Calculated density of states near the Fermi level and maximum shift of a host atom of point defects in crystals that contain cobalt

We report the density of states near the Fermi level and maximum shift of a host atom of 16 point defects in crystals that contain cobalt, calculated at the LDA level with the unnamed code.

| crystal | crystal structure | defect | DOS within 0.4 eV of the Fermi level (states/eV per atom) | max. shift of a host atom (Å) |
|---|---|---|---|---|
| Co3PdSi8 | Cmmm | N interstitial, cell of 25 atoms | 0.240 | 0.512 |
| CoNi3Si8 | P4/mmm | Co vacancy, cell of 47 atoms | 0.256 | 0.080 |
| Co4NiSi10 | R-3m | Ni-on-Si antisite (site 1 of 5), cell of 45 atoms | 0.312 | 0.024 |
| CoPd2RuSi8 | P2/m | Si vacancy (next to 2 Co, 1 Pd, 1 Ru and 6 Si), cell of 23 atoms | 0.406 | 0.161 |
| CoPdTe4 | P2/m | Pd vacancy, cell of 23 atoms | 0.524 | 0.161 |
| Co2P | I4/mmm | Co vacancy, +1.5% biaxial strain in the (001) plane, cell of 23 atoms | 0.623 | 0.059 |
| Ti4Co7Ge6 | Im-3m | Ti-on-Co antisite (6-fold site), cell of 34 atoms | 0.640 | 0.080 |
| Sc4Co7Ge6 | Im-3m | Ge vacancy, cell of 33 atoms | 0.732 | 0.178 |
| CoO | R-3m | Co vacancy, cell of 27 atoms | 0.858 | 0.218 |
| Fe3CoNi8 | P2/m | Ni vacancy (site 5 of 5), cell of 23 atoms | 0.908 | 0.075 |
| Fe3CoB2 | Fmm2 | B vacancy, +1.6% biaxial strain in the (010) plane, cell of 23 atoms | 0.935 | 0.051 |
| Fe2Co3Ni3 | P-4m2 | O interstitial, cell of 33 atoms | 1.030 | 0.164 |
| Fe3CoNiPt | P3m1 | Ni vacancy, cell of 35 atoms | 1.037 | 0.215 |
| LaCo2Ge | R-3m | La vacancy, cell of 31 atoms | 1.051 | 0.226 |
| Co | fcc | Co vacancy, cell of 26 atoms | 1.242 | 0.008 |
| MnCoNi3Pt3 | P-4m2 | Pt-on-Ni antisite (next to 2 Co, 2 Mn, 2 Ni and 6 Pt), cell of 32 atoms | 1.340 | 0.063 |

Across these crystals, the maximum shift of a host atom gives little guide to the density of states near the Fermi level. The density of states near the Fermi level is highest for the Pt-on-Ni antisite in MnCoNi3Pt3 (1.340 states/eV per atom) and lowest for the N interstitial in Co3PdSi8 (0.240 states/eV per atom).